## Formation energy and volume per atom in crystals that contain mercury

This table gives calculated values of the formation energy and volume per atom for 10 crystals that contain mercury. The calculations were carried out with MACE-MPA-0 in MACE. While the other quantities were calculated, the mean atomic mass is obtained simply from the formula.

<table>
<tr><th>crystal</th><th>mean atomic mass (u)</th><th>formation energy (eV/atom)</th><th>volume per atom (Å³)</th></tr>
<tr><td>Hg2BiBr (P3m1)</td><td>172.5</td><td>-0.13</td><td>33.66</td></tr>
<tr><td>Zn2CdHg2S5 (Imm2)</td><td>80.5</td><td>-0.49</td><td>23.94</td></tr>
<tr><td>Cd3HgSe4 (R-3m)</td><td>106.7</td><td>-0.37</td><td>23.96</td></tr>
<tr><td>ZnCdHgTe3 (P3m1)</td><td>126.9</td><td>-0.37</td><td>34.52</td></tr>
<tr><td>Hg2Pt2O7 (Fd-3m)</td><td>82.1</td><td>-0.56</td><td>12.68</td></tr>
<tr><td>Al2HgS4 (I-4)</td><td>54.7</td><td>-0.83</td><td>23.42</td></tr>
<tr><td>Hf2ZnHgO6 (R-3)</td><td>71.9</td><td>-2.56</td><td>12.67</td></tr>
<tr><td>Hg2Ge2Sb3P (C2)</td><td>117.8</td><td>0.11</td><td>29.93</td></tr>
<tr><td>Sr3Hg2 (P4/mbm)</td><td>132.8</td><td>-0.45</td><td>36.66</td></tr>
<tr><td>ScZrAg3Hg3 (Pm)</td><td>132.7</td><td>-0.14</td><td>20.43</td></tr>
</table>

The values of volume per atom span the interval between Hf2ZnHgO6, at 12.67 Å³, and Sr3Hg2, at 36.66 Å³. Crystals with a larger volume per atom tend to have a higher mean atomic mass as well, although the relation is not strict. Not every pair follows this rule. With 23.96 Å³ against 20.43 Å³, Cd3HgSe4 has a larger volume per atom than ScZrAg3Hg3, but its mean atomic mass is lower: 106.7 u compared with 132.7 u.